# Computed minimum direct gaps for crystals that contain silicon

I ran LDA calculations in GPAW 26.7.0 for 14 crystals that contain silicon, and the table below gives the minimum direct gaps that came out of them. I should add that the structures used here had already been relaxed with r2SCAN. The mean atomic mass is listed only for reference, since it follows from the formula rather than from the calculations.

```
crystal    structure  mean atomic mass (u)  minimum direct gap (eV)
Cu2SiSe3          Cc                  65.3                    0.205
SiGe5          I-4m2                  65.2                    0.318
SiSe2         P6_222                  62.0                    0.667
HfSiC2        P6_3mc                  57.6                    1.092
Si5Ge7            Pm                  54.1                    0.459
Si4GeSn         Imm2                  50.6                    0.400
SiGe           P-6m2                  50.4                    0.492
Si7Sn          P-4m2                  39.4                    0.277
TiSi2GeO8        P-1                  25.4                    1.628
KScSiO4         P6_3                  25.2                    4.161
Sc2Si2O7        C2/m                  23.5                    4.433
TiSi3O8         C2/m                  21.7                    1.661
SiO2          P6_222                  20.0                    5.671
SiO2            C2/c                  20.0                    5.910
```

- The minimum direct gap ranges from 0.205 eV for Cu2SiSe3 up to 5.910 eV for SiO2 (C2/c).
- The minimum direct gap tends to move opposite to the mean atomic mass, in the sense that crystals whose mean atomic mass is higher mostly have a smaller minimum direct gap.
- Not every pair fits, though. SiSe2 has a mean atomic mass of 62.0 u and Si7Sn one of 39.4 u, so SiSe2 is the one with the higher mean atomic mass, and still its minimum direct gap of 0.667 eV is larger than the 0.277 eV of Si7Sn.